## Summary of defect formation energy, maximum shift of a host atom and outward shift of the neighbours for aluminium vacancies in crystals that contain tungsten

This memo covers 8 aluminium vacancies in crystals that contain tungsten. Their defect formation energy, maximum shift of a host atom and outward shift of the neighbours were calculated with VASP 6.6.1 using r2SCAN, and the results are tabulated below.

```
crystal     crystal structure                                                     defect  defect formation energy (eV)  max. shift of a host atom (Å)  mean outward shift of neighbours (Å)
Sc3Al3WO12                 R3                               Al vacancy, cell of 37 atoms                         10.28                           0.87                                 0.385
AlWMo2                Heusler                               Al vacancy, cell of 31 atoms                          3.27                           0.19                                -0.187
Al4W                       Cm                 Al vacancy (site 1 of 7), cell of 29 atoms                          3.00                           0.26                                -0.037
TiAl6W                   C2/m  Al vacancy (next to 8 Al, 3 Ti and 1 W), cell of 23 atoms                          2.35                           0.15                                -0.039
TaAl10W                  P312                 Al vacancy (site 1 of 5), cell of 35 atoms                          2.27                           0.06                                -0.017
TiAlWC                  P-6m2        Al vacancy (next to 6 Al and 6 W), cell of 31 atoms                          2.15                           0.05                                -0.011
Al10WMo                  P312                 Al vacancy (site 2 of 5), cell of 35 atoms                          2.07                           0.13                                -0.037
NbAl6W                   C2/m  Al vacancy (next to 8 Al, 3 Nb and 1 W), cell of 23 atoms                          1.49                           0.17                                -0.056
```

The Al vacancy in Sc3Al3WO12 shows the highest defect formation energy in the table, at 10.28 eV, whilst the Al vacancy in NbAl6W shows the lowest, at 1.49 eV. A higher defect formation energy tends to go with a larger maximum shift of a host atom, although not in every case. Compare the Al vacancy in TaAl10W with the Al vacancy in NbAl6W: defect formation energy 2.27 eV against 1.49 eV, maximum shift of a host atom 0.06 Å against 0.17 Å. Here the higher defect formation energy comes with a smaller maximum shift of a host atom, contrary to the tendency.

Defect energies are given for neutral defects, with atoms exchanged with the pure elements.